**Volume per atom and Debye temperature across a set of crystals of space group P4/nmm**

Below, 11 crystals of space group P4/nmm are compared by their volume per atom and Debye temperature, each calculated with EAM as implemented in LAMMPS.

| crystal | volume per atom (Å³) | elastic Debye temperature (K) |
|---|---|---|
| CoCu | 11.51 | 375.09 |
| Ti2NiCu | 14.54 | 333.21 |
| Ti2CoCu | 14.53 | 325.48 |
| CoNiPd4 | 13.70 | 315.02 |
| NiPd | 13.03 | 314.36 |
| CoAg | 14.22 | 300.16 |
| CoPt | 12.92 | 287.64 |
| TiTaCu | 16.16 | 263.83 |
| Ta4Co2WMo | 15.89 | 250.61 |
| Cu2Ag3 | 15.29 | 234.50 |
| AgPb | 23.59 | 134.64 |

The highest Debye temperature in the table belongs to CoCu (375.09 K), and the lowest to AgPb (134.64 K). In this set the volume per atom and the Debye temperature pull in opposite directions: where the volume per atom is larger, the Debye temperature is mostly lower. Still, there are departures from the trend, such as Ti2NiCu and CoPt. Here Ti2NiCu has the larger volume per atom, at 14.54 Å³ against 12.92 Å³, while its Debye temperature is higher, at 333.21 K against 287.64 K. On average, the Debye temperature comes to 223.10 K for the 3 crystals that contain silver and to 308.15 K for the others.